The table lists the mean nearest-neighbour distance, surface energy and work function of 9 films with (10-10) faces. All values were calculated with LDA in Quantum ESPRESSO 7.5.

| crystal | crystal structure | film | mean nearest-neighbour distance (Å) | surface energy (J/m²) | work function (eV) |
|---|---|---|---|---|---|
| ZrN(10-10) | NiAs type | 10.9 Å | 2.22 | 2.6 | 3.6 |
| TiMoN2(10-10) | P-3m1 | 9.7 Å | 2.06 | 2.4 | 4.5 |
| ZrTiN2(10-10) | R-3m | 3.6 Å | 2.03 | 3.1 | 3.3 |
| Fe2Ni(10-10) | CdI2 type | 10.1 Å | 2.31 | 2.8 | 4.6 |
| Pd2Ge(10-10) | P-62m | 17.3 Å | 2.47 | 1.7 | 5.0 |
| Mg2CdO3(10-10) | P-3m1 | 5.3 Å | 1.94 | 2.5 | 3.0 |
| Hf2CN(10-10) | R-3m | 4.6 Å | 2.08 | 3.9 | 4.5 |
| Ru(10-10) | hcp | 7.0 Å | 2.58 | 3.6 | 5.2 |
| Ti(10-10) | P6/mmm | 16.7 Å | 2.63 | 2.4 | 3.9 |

Crystals with a larger mean nearest-neighbour distance tend to have a larger work function. Ti(10-10) runs against this tendency when compared with Fe2Ni(10-10). Its mean nearest-neighbour distance is larger, with 2.63 Å as opposed to 2.31 Å. Its work function, however, is smaller, with 3.9 eV as opposed to 4.6 eV. Of the crystals listed, Ru(10-10) has the largest work function, at 5.2 eV. The smallest work function belongs to Mg2CdO3(10-10), at 3.0 eV.